Calculated mean nearest-neighbour distance, surface energy, ionisation energy and minimum direct gap of films that contain cadmium

All entries in the table below, the mean nearest-neighbour distance, surface energy, ionisation energy and minimum direct gap of 13 films that contain cadmium, are results of calculations with PBE performed in Quantum ESPRESSO 7.5.

```
crystal          crystal structure    film  mean nearest-neighbour distance (Å)  surface energy (J/m²)  ionisation energy (eV)  minimum direct gap (eV)
Cd2As2O7(110)                 C2/m  11.1 Å                                1.825                  0.347                     7.3                    2.012
CdZnS2(11-20)                  R3m   4.0 Å                                2.326                  0.259                     6.1                    2.375
CaCdF4(101)                 P4/mmm   6.4 Å                                2.346                  0.342                     8.0                    4.255
ZnCdTe2(11-20)                 R3m   9.0 Å                                2.690                  0.188                     5.3                    1.514
MgCd4Te5(100)                 Imm2   7.0 Å                                2.808                  0.245                     5.4                    1.629
CaCd2As2(11-20)              P-3m1   6.7 Å                                2.769                  0.629                     4.4                    0.192
Cd5HgS6(010)                    Cm  18.9 Å                                2.540                  0.343                     5.8                    1.043
ZnCd2Te3(11-20)               P3m1   6.8 Å                                2.733                  0.210                     5.3                    1.522
Cd2SeS(11-20)                 P3m1   6.4 Å                                2.546                  0.286                     5.9                    1.814
Zn4CdSe5(11-20)                R3m   4.1 Å                                2.421                  0.214                     5.8                    2.221
SrCdGeTe4(100)               P-42m  12.6 Å                                2.784                  0.132                     5.4                    0.596
Cd3Se2S(100)                 I-4m2   4.3 Å                                2.543                  0.236                     5.8                    1.894
CdPbSeS(11-20)                 R3m   6.2 Å                                2.634                  0.235                     5.2                    2.082
```

Of the crystals in the table, CaCdF4(101) has the largest minimum direct gap, at 4.255 eV, and CaCd2As2(11-20) the smallest, at 0.192 eV. On the whole, the minimum direct gap is smaller in crystals whose mean nearest-neighbour distance is larger, although not in every case.

A counterexample is provided by MgCd4Te5(100) and Cd5HgS6(010). With a mean nearest-neighbour distance of 2.808 Å, MgCd4Te5(100) lies above Cd5HgS6(010) at 2.540 Å, but its minimum direct gap, at 1.629 eV, is larger than the 1.043 eV found for Cd5HgS6(010). For CaCdF4(101) and Cd2As2O7(110), the mean nearest-neighbour distance values are 2.346 Å and 1.825 Å, respectively, so CaCdF4(101) has the larger mean nearest-neighbour distance. Its minimum direct gap of 4.255 eV is nevertheless larger than the 2.012 eV of Cd2As2O7(110), which again goes against the tendency.